**Crystals that contain nitrogen: calculated volume per atom, density and Young's modulus**

For 12 crystals that contain nitrogen, the volume per atom, density and Young's modulus were calculated with PET-OMat-S, using UPET, and are summarised in the table.

| crystal | structure | volume per atom (Å³) | density (g/cm³) | Young's modulus (GPa) |
|---|---|---|---|---|
| ScInN2 | Pm | 12.28 | 6.346 | 254.2 |
| ZrHf2Ti2N5 | Imm2 | 11.02 | 9.252 | 355.0 |
| ZrTi4V2N7 | R3m | 9.72 | 5.888 | 372.1 |
| Y2Sc4GaInN8 | Fmm2 | 12.46 | 5.448 | 237.4 |
| Sc4AlInN6 | Pm | 11.30 | 4.968 | 305.3 |
| TaNbCN | Pmma | 11.04 | 11.279 | 383.6 |
| ZrHfN2 | P4/mmm | 11.89 | 10.397 | 335.4 |
| Ta3NbC2N2 | P3m1 | 13.79 | 10.353 | 111.6 |
| Y3Sc2InN6 | Cm | 13.39 | 5.742 | 264.8 |
| Si5SnN8 | Pm | 11.54 | 3.815 | 226.2 |
| Zr2Hf2NbN5 | I4/mmm | 11.74 | 9.938 | 323.1 |
| Li4P3C2N | Amm2 | 20.77 | 1.269 | 17.9 |

The Young's modulus and the volume per atom tend to move in opposite directions, a higher Young's modulus usually being accompanied by a smaller volume per atom. The tendency does not hold for Y3Sc2InN6 compared with Si5SnN8. With Young's modulus values of 264.8 GPa and 226.2 GPa, their volumes per atom are 13.39 Å³ and 11.54 Å³, so the volume per atom of Y3Sc2InN6 is larger. Values of the Young's modulus range from 17.9 GPa for Li4P3C2N to 383.6 GPa for TaNbCN.